Calculated defect formation energy and gap between filled and empty levels are tabulated for 8 carbon interstitials. Calculations were done with PBE in Quantum ESPRESSO.

\begin{tabular}{lrrrr}
\hline
crystal & crystal structure & defect & defect formation energy (eV) & gap between filled and empty levels (eV) \\
\hline
HfSiC2 & R3m & C interstitial, +2.25\% biaxial strain in the (0001) plane, cell of 29 atoms & 1.479 & 0.10 \\
Si5SnC6 & Cm & C interstitial, cell of 25 atoms & 5.351 & 0.00 \\
VF2 & P4\_2/mnm & C interstitial, cell of 25 atoms & 2.333 & 0.02 \\
MnS & R-3m & C interstitial, cell of 29 atoms & 3.231 & 0.36 \\
LiC & Immm & C interstitial, cell of 33 atoms & 1.860 & 1.49 \\
TiSiC2 & P6\_3mc & C interstitial, cell of 33 atoms & 1.614 & 0.44 \\
Si & R-3 & C interstitial, cell of 33 atoms & 2.323 & 0.00 \\
ZnCdC2O6 & R-3 & C interstitial, cell of 41 atoms & 4.043 & 2.01 \\
\hline
\end{tabular}

The C interstitial in Si5SnC6 has the highest defect formation energy in the table, at 5.351 eV. The C interstitial in HfSiC2 has the lowest, at 1.479 eV. No clear relation between the gap between filled and empty levels and the defect formation energy is seen in this table.

Defect energies are for neutral defects, with atoms exchanged with the pure elements.